Surface energy and work function of films with (010) faces

The table holds 13 films with (010) faces with their surface energy and work function, all calculated with PBE using GPAW.

| crystal | crystal structure | film | surface energy (J/m²) | work function (eV) |
|---|---|---|---|---|
| Ba2Ge(010) | Pnma | 5.5 Å | 0.3 | 2.04 |
| TiTa3NbC5(010) | Imm2 | 4.4 Å | 1.7 | 3.36 |
| TiTaGe2(010) | Amm2 | 4.5 Å | 1.6 | 3.55 |
| BiSb(010) | P2_1/m | 13.4 Å | 0.4 | 3.85 |
| Al5In(010) | C2/m | 13.6 Å | 0.9 | 4.26 |
| TiSi2(010) | Immm | 5.1 Å | 1.8 | 4.27 |
| AlNiCu(010) | Imm2 | 5.0 Å | 1.8 | 4.42 |
| VCoSi(010) | Pnma | 3.6 Å | 2.5 | 4.62 |
| TaVO4(010) | Cmmm | 6.7 Å | 0.4 | 4.64 |
| TaNbAsP(010) | Imm2 | 6.8 Å | 2.4 | 4.66 |
| AlMo3(010) | Immm | 6.6 Å | 2.4 | 4.76 |
| CoNiSi2(010) | Pmn2_1 | 15.6 Å | 2.6 | 4.91 |
| ZrHf3O8(010) | Immm | 3.4 Å | 2.0 | 5.88 |

Where the work function is larger, the surface energy is usually higher too. The rule is not strict. Compare TaVO4(010) and TiTa3NbC5(010). The work function of TaVO4(010) is larger (4.64 eV against 3.36 eV), and still its surface energy is lower (0.4 J/m² against 1.7 J/m²). The same kind of break shows up for ZrHf3O8(010) and VCoSi(010). With 5.88 eV, ZrHf3O8(010) has a larger work function than VCoSi(010) with 4.62 eV, but ZrHf3O8(010) ends up with the lower surface energy, 2.0 J/m² versus 2.5 J/m².